The data set covers 7 crystals of space group Imma. For each crystal it gives maximum atomic spin moment and formation energy, calculated with PBE using VASP 6.6.1.

| crystal | max. spin moment of an atom (μB) | formation energy (eV/atom) |
|---|---|---|
| VCrO4 | 2.7 | -2.154 |
| TiMnZnO4 | 4.2 | -2.100 |
| YMn2Al2 | 0.0 | -0.192 |
| Li2MnGe2 | 3.2 | -0.101 |
| Fe3Co2Pt | 2.8 | -0.060 |
| MnAg2Sn2 | 3.2 | 0.153 |
| CoSi12B2 | 0.0 | 0.286 |

Knowing the maximum atomic spin moment of a crystal here says little about its formation energy. The formation energy ranges from -2.154 eV/atom for VCrO4 to 0.286 eV/atom for CoSi12B2.